### Results for crystals of space group Ama2: density, bulk modulus, volume per atom and shear modulus

For 9 crystals of space group Ama2, the table shows the density, bulk modulus, volume per atom and shear modulus. These were obtained from SevenNet-l3i5 calculations in SevenNet.

| crystal | density (g/cm³) | bulk modulus (GPa) | volume per atom (Å³) | shear modulus (GPa) |
|---|---|---|---|---|
| CdAg2SnS4 | 4.7 | 49.88 | 25.40 | 13.2 |
| Cu2HgSnTe4 | 6.4 | 41.34 | 31.04 | 13.9 |
| ZnCu2GeTe4 | 5.7 | 44.16 | 28.33 | 14.0 |
| AuPd2Sn | 12.6 | 124.19 | 17.45 | 16.3 |
| Mg6BiSbAs2 | 3.8 | 37.20 | 27.47 | 16.8 |
| GaCuHg2S4 | 6.0 | 60.27 | 22.77 | 19.8 |
| Zn2SiGeAs4 | 4.8 | 57.95 | 23.08 | 20.2 |
| AuBiO3 | 9.7 | 60.25 | 15.48 | 26.7 |
| BaTiSnPbO6 | 6.4 | 49.43 | 15.66 | 31.3 |

Most crystals with a larger volume per atom have a lower shear modulus. The rule is not strict. ZnCu2GeTe4 does not fit the pattern when set beside CdAg2SnS4. Its volume per atom is larger (28.33 Å³ against 25.40 Å³). Its shear modulus is higher (14.0 GPa against 13.2 GPa). The same holds for Zn2SiGeAs4 and AuPd2Sn. The volume per atom of Zn2SiGeAs4 is 23.08 Å³, and that of AuPd2Sn is 17.45 Å³. So Zn2SiGeAs4 has the larger volume per atom. But the shear modulus of Zn2SiGeAs4 is higher, with 20.2 GPa against 16.3 GPa. The volume per atom of Cu2HgSnTe4 is 31.04 Å³, the largest in the table. The volume per atom of AuBiO3 is 15.48 Å³, the smallest.